# A look at band gaps in crystals of space group Pnma

For 19 crystals of space group Pnma, the band gaps listed here come from calculations with HSE06, carried out in VASP. The crystal structures used here had previously been brought to equilibrium with PBE. One column stands apart: the mean atomic mass is read off the formula, not obtained from the calculations.

| crystal | band gap (eV) | mean atomic mass (u) |
|---|---|---|
| AlHO2 | 7.375 | 15.0 |
| MgF2 | 8.297 | 20.8 |
| ScAlO3 | 6.546 | 24.0 |
| CaF2 | 9.599 | 26.0 |
| TiO2 | 4.485 | 26.6 |
| CsAlH4 | 6.194 | 27.3 |
| LiFeAsO4 | 2.441 | 28.8 |
| Li2HIO | 5.402 | 31.6 |
| CdAl2O4 | 3.997 | 32.9 |
| YNiO3 | 0.000 | 39.1 |
| VCdAgO4 | 3.447 | 47.9 |
| BaZrS3 | 1.795 | 64.9 |
| PbZrO3 | 3.746 | 69.3 |
| PbAs2S4 | 1.376 | 69.3 |
| MgAuP | 0.000 | 84.1 |
| CuBiS2 | 1.287 | 84.2 |
| ZrPtSi | 0.000 | 104.8 |
| BiSbSe3 | 1.433 | 113.5 |
| Ba2Sn | 0.356 | 131.1 |

A mean band gap of 6.324 eV for the 3 crystals that contain hydrogen stands against 3.050 eV for all the others. In most cases, the crystals with the higher mean atomic mass turn out to be the ones with the smaller band gap. Not every crystal follows suit. Although BiSbSe3 exceeds YNiO3 in mean atomic mass, with 113.5 u against 39.1 u, its band gap of 1.433 eV is larger than that of YNiO3, which is 0.000 eV.